We calculated the Young's modulus and elastic constant C44 of 11 crystals that contain silicon with r2SCAN+rVV10 as implemented in VASP, and the values are collected in the table. The mean atomic mass was not calculated but followed directly from the formula of each crystal.

| crystal | mean atomic mass (u) | Young's modulus (GPa) | C44 (GPa) |
|---|---|---|---|
| TaSi2 (I4/mmm) | 79.04 | 368.83 | 203.16 |
| CrSi2 (P6_422) | 36.06 | 423.16 | 171.91 |
| Si5C3 (P-43m) | 22.06 | 317.03 | 162.42 |
| Ni3Si (Cu3Au type) | 51.04 | 310.02 | 152.72 |
| Si7Sn (I-42m) | 39.41 | 147.84 | 72.59 |
| SiGe7 (P-43m) | 67.06 | 138.79 | 70.07 |
| Si7Pb (I-42m) | 50.47 | 137.30 | 67.63 |
| ZrSiO4 (I-4m2) | 30.55 | 172.20 | 41.51 |
| HfSiC2 (P-4m2) | 57.65 | 130.91 | 26.74 |
| GeSiC2 (P-6m2) | 31.18 | 135.07 | 7.50 |
| Si3SnO6 (R3) | 29.90 | 80.52 | 6.05 |

The Young's modulus ranged from 80.52 GPa for Si3SnO6 to 423.16 GPa for CrSi2. When the crystals were compared pairwise, the one with the higher elastic constant C44 usually also had the higher Young's modulus. The trend was broken by SiGe7 and ZrSiO4: although the elastic constant C44 was higher for SiGe7 (70.07 GPa) than for ZrSiO4 (41.51 GPa), the Young's modulus of SiGe7 was lower, at 138.79 GPa against 172.20 GPa.